**Calculated electronic permittivity, maximum zone-centre phonon frequency without LO shift and effective hole mass for crystals of two elements**

Below, the table shows the electronic permittivity, maximum zone-centre phonon frequency without LO shift and effective hole mass of 8 crystals of two elements, as we calculate them with r2SCAN in the unnamed code.

\begin{tabular}{lrrrr}
\hline
crystal & structure & electronic relative permittivity & max. phonon at Γ, no LO shift (cm⁻¹) & hole mass (mₑ) \\
\hline
PbCl2 & Pnma & 4.555 & 222.9 & 1.9 \\
BeTe & zinc blende & 6.879 & 455.4 & 0.3 \\
AlN & wurtzite & 4.201 & 740.1 & 0.7 \\
HfO2 & Pca2\_1 & 4.701 & 741.7 & 2.0 \\
SnO2 & rutile & 4.118 & 763.8 & 1.4 \\
ZnTe & zinc blende & 7.850 & 176.1 & 0.2 \\
CdS & zinc blende & 5.496 & 228.0 & 0.4 \\
GeC & P6\_3mc & 7.583 & 784.9 & 0.4 \\
\hline
\end{tabular}

HfO2 has the largest effective hole mass in the table (2.0 mₑ), and ZnTe has the smallest effective hole mass (0.2 mₑ). The electronic permittivity and the effective hole mass mostly move in opposite directions: a higher electronic permittivity usually comes with a smaller effective hole mass. Compared with AlN, HfO2 goes against the trend. It has a higher electronic permittivity, 4.701 instead of 4.201, and still its effective hole mass of 2.0 mₑ is larger than the 0.7 mₑ of AlN.